Here we compare 8 point defects in crystals that contain oxygen. We calculate their distance to the site's neighbours and change in volume per atom with PET-OMat-S, using UPET.

```
crystal    crystal structure                      defect  mean distance to neighbours (Å)  change in volume (%)
Y2O3                    C2/m  Cl-doped, cell of 30 atoms                           2.7506                  2.52
GdBi2IO4              P4/mmm  Cd-doped, cell of 32 atoms                           2.4701                  0.16
ZnO                 wurtzite                     4.17% N                           1.9382                  0.10
YTaO4                   P2/c  Ti-doped, cell of 24 atoms                           2.0395                 -0.99
Ti2SnPbO6               P4mm                     8.33% F                           1.9873                 -3.35
NaLiNb2O6                 R3  Hg-doped, cell of 40 atoms                           2.5055                  0.84
ZnCdO2                Pmn2_1  Fe-doped, cell of 32 atoms                           1.9511                  0.10
Na2TaNbO6                 C2                    16.7% Hg                           2.6001                  4.12
```

The distance to the site's neighbours is largest for Cl-doped Y2O3 and smallest for ZnO with 4.17% N: 2.7506 Å against 1.9382 Å. Crystals with a larger change in volume per atom mostly have a larger distance to the site's neighbours as well. Compare ZnO with 4.17% N and Ti2SnPbO6 with 8.33% F. The change in volume per atom of ZnO with 4.17% N is larger, 0.10 % against -3.35 %, but its distance to the site's neighbours is smaller: 1.9382 Å against 1.9873 Å.